### Computed values of maximum atomic spin moment and band gap for single layers that contain chlorine

The table below lists the maximum atomic spin moment and band gap of 10 single layers that contain chlorine, as calculated with r2SCAN in VASP.

| crystal | max. spin moment of an atom (μB) | band gap (eV) |
|---|---|---|
| V2Br3Cl3 | 2.0 | 0.0 |
| CoBrCl | 2.6 | 1.4 |
| CoCl2 | 2.6 | 1.5 |
| Cr2Br3Cl3 | 3.0 | 2.2 |
| TiCrCl6 | 3.0 | 0.6 |
| Cr2IBr3Cl2 | 3.0 | 1.9 |
| Cr2I2Br3Cl | 3.1 | 1.7 |
| FeCl2 | 3.6 | 0.0 |
| ScFeCl6 | 4.0 | 1.6 |
| FeClO | 4.1 | 0.7 |

If the crystals are sorted by maximum atomic spin moment, the values of band gap show no recognisable trend.